**Results for crystals of space group P4/mmm that contain oxygen: minimum optical phonon frequency, mean nearest-neighbour distance and maximum zone-centre phonon frequency without LO shift**

The table lists the minimum optical phonon frequency, mean nearest-neighbour distance and maximum zone-centre phonon frequency without LO shift of 10 crystals of space group P4/mmm that contain oxygen. All values were calculated with PET-OMAD-S in UPET.

| crystal | min. optical phonon at Γ (cm⁻¹) | mean nearest-neighbour distance (Å) | max. phonon at Γ, no LO shift (cm⁻¹) |
|---|---|---|---|
| LiInO | 139.4 | 2.1498 | 350 |
| YCd4SbO4 | 45.1 | 2.3149 | 454 |
| SrAgO2 | 83.7 | 2.2317 | 563 |
| CaCuO2 | 129.1 | 2.0507 | 587 |
| Ba2NbInO6 | -178.9 | 2.1788 | 717 |
| SrTi2PbO6 | -123.8 | 2.1126 | 770 |
| VInPb2O6 | -406.6 | 2.0987 | 792 |
| SrCaTi2O6 | -127.4 | 2.0847 | 818 |
| Ca2VInO6 | -398.5 | 2.0652 | 869 |
| W2MoO9 | -285.8 | 1.8999 | 938 |

The largest mean nearest-neighbour distance in the table belongs to YCd4SbO4, with 2.3149 Å. The smallest belongs to W2MoO9, with 1.8999 Å. Where the maximum zone-centre phonon frequency without LO shift is higher, the mean nearest-neighbour distance is mostly smaller. VInPb2O6 does not fit this pattern when set beside CaCuO2. Its maximum zone-centre phonon frequency without LO shift is higher, 792 cm⁻¹ against 587 cm⁻¹. Its mean nearest-neighbour distance is larger, 2.0987 Å against 2.0507 Å. The phonon table lists imaginary frequencies as negative numbers. Each such entry shows that the structure is not stable in this form.